### Computed values for crystals that contain lutetium: Poisson's ratio, elastic constant C44 and Debye temperature

Below are the Poisson's ratio, elastic constant C44 and Debye temperature of 18 crystals that contain lutetium. None of these numbers comes from experiment. They were all calculated in MACE at the MACE-MPA-0 level.

```
crystal        structure  Poisson's ratio  C44 (GPa)  elastic Debye temperature (K)
LuZnAlPd           F-43m            0.436         15                            163
LuHg           CsCl type            0.315         40                            176
ErLu             WC type            0.293         29                            177
LuMgHg2          Heusler            0.311         34                            177
LuAu           CsCl type            0.300         44                            212
Lu2BiAs             R-3m            0.264         52                            213
LuZrHf2            P-6m2            0.279         41                            224
LuY3Zr4Hf8         P-6m2            0.291         38                            231
Lu3Sb2S            P-3m1            0.259         59                            242
LuNiBi      half-Heusler            0.279         46                            249
GdLuO3             P-3m1            0.380         75                            294
LuAl3           P6_3/mmc            0.318         52                            294
LuYO3               P3m1            0.357         84                            355
LuGaO3               R3c            0.308         64                            415
LaLuAl2O6          P-3m1            0.324        120                            449
LuYScAlO6             R3            0.292         78                            524
LuY2N3             P-3m1            0.192        121                            545
LuSc3AlN5            R3m            0.213        140                            722
```

Which crystal has the highest elastic constant C44? It is LuSc3AlN5, at 140 GPa. The lowest belongs to LuZnAlPd, at 15 GPa. The Debye temperature and the elastic constant C44 tend to rise together in this table. A crystal with a higher Debye temperature will most often have a higher elastic constant C44. A few may break the pattern. Not every pair follows the trend. For LuY3Zr4Hf8 the Debye temperature is 231 K and the elastic constant C44 is 38 GPa. For LuAu they are 212 K and 44 GPa. So LuY3Zr4Hf8 has the higher Debye temperature, but its elastic constant C44 is lower.